### A computational survey of mean nearest-neighbour distance, Young's modulus, minimum optical phonon frequency and bulk modulus in crystals that contain vanadium

We report the mean nearest-neighbour distance, Young's modulus, minimum optical phonon frequency and bulk modulus of 18 crystals that contain vanadium. All values were obtained from PET-MAD-S 1.6 calculations performed with UPET 0.3.1.

| crystal | structure | mean nearest-neighbour distance (Å) | Young's modulus (GPa) | min. optical phonon at Γ (cm⁻¹) | bulk modulus (GPa) |
|---|---|---|---|---|---|
| Ta3VS10 | P-4 | 2.209 | 53.14 | 53 | 31.3 |
| VInPb2O6 | Amm2 | 1.962 | 70.00 | 50 | 75.8 |
| HfV4C3 | P6_3/mmc | 2.145 | 90.72 | 10 | 189.1 |
| VTlC2 | R3m | 1.972 | 95.58 | 94 | 121.8 |
| TiVSiGe | Pm | 2.529 | 129.90 | 86 | 132.4 |
| TiVZn6 | P4/mmm | 2.683 | 142.78 | 112 | 107.1 |
| VAlPb2O6 | Amm2 | 1.944 | 145.78 | 50 | 109.6 |
| VSbC2 | P6_3mc | 2.030 | 152.21 | 52 | 151.9 |
| TiVGe2 | R-3m | 2.510 | 162.91 | 203 | 109.4 |
| TiVSi2 | Cmmm | 2.522 | 170.96 | 106 | 146.2 |
| NbVSi2 | Pmmm | 2.538 | 175.17 | -163 | 154.9 |
| NbVCN | P-6m2 | 2.040 | 210.49 | 193 | 235.0 |
| VWSi2 | Pmmm | 2.518 | 230.31 | -126 | 197.3 |
| HfVSi2 | P2_1/m | 2.478 | 254.89 | 131 | 159.8 |
| NbV2CN2 | Immm | 2.083 | 344.07 | 24 | 270.3 |
| Hf2VN3 | P-3m1 | 2.180 | 355.90 | 100 | 248.0 |
| Ta5VC6 | C2/m | 2.181 | 368.78 | 38 | 252.5 |
| VW2CN2 | Cm | 2.133 | 470.60 | 164 | 303.9 |

Of all entries, TiVZn6 shows the largest mean nearest-neighbour distance, 2.683 Å, whereas the mean nearest-neighbour distance of VAlPb2O6, 1.944 Å, is the smallest. Within this table, no clear relation between the Young's modulus and the mean nearest-neighbour distance is apparent. The table reports phonon frequencies, with negative values standing for imaginary ones. Such frequencies indicate an instability of the structure in the form considered.